Table of effective electron mass, mean nearest-neighbour distance and density, crystals that contain germanium

The table below lists the effective electron mass, mean nearest-neighbour distance and density of 16 crystals that contain germanium, calculated with PBE in VASP. The mean atomic mass listed in the table is not a calculated result. It follows directly from the chemical formula.

```
crystal        structure  electron mass (mₑ)  mean nearest-neighbour distance (Å)  density (g/cm³)  mean atomic mass (u)
ZrSi2GeO8           P3m1               0.678                                 1.67              2.3                 29.00
Mg14SiGeN12         I222               0.205                                 2.01              3.1                 21.75
SiGeTeS3              P1               0.846                                 2.23              3.3                 54.08
SiGeSnO6              P2               0.488                                 1.70              3.3                 35.05
TiGeSn2Se8           P-4               0.864                                 2.43              4.3                 82.47
Mg3HgGe2Se8           C2               0.136                                 2.47              4.6                 75.04
Ge2TeS                Pm               0.241                                 2.56              4.8                 76.23
SiGeO4            Pmn2_1               0.348                                 1.83              5.1                 27.45
MgGeSn2N4             C2               0.462                                 2.04              5.3                 48.80
SiGe2SnO8             P2               0.226                                 1.85              5.9                 35.00
Ge2Sn2Te3Se           Cm               0.215                                 2.85              5.9                105.56
GeSnN2              Ima2               0.279                                 1.97              6.3                 54.84
HfGe2SnO6         P4/mmm               0.296                                 2.20              6.6                 53.85
HfGe2SnO8          P-4m2               0.188                                 1.95              7.2                 47.54
Hf4Ti2SiGeO16       Pmmm               1.163                                 1.93              7.2                 48.60
V3GeTe5Se           Fmm2               0.500                                 2.72              7.5                 94.24
```

The effective electron mass ranges from 0.136 mₑ for Mg3HgGe2Se8 to 1.163 mₑ for Hf4Ti2SiGeO16. The table does not suggest any clear connection between the mean nearest-neighbour distance and the effective electron mass. A similar mean nearest-neighbour distance does not imply a similar effective electron mass: TiGeSn2Se8 (2.43 Å) and Mg3HgGe2Se8 (2.47 Å) have values of the effective electron mass of 0.864 mₑ and 0.136 mₑ.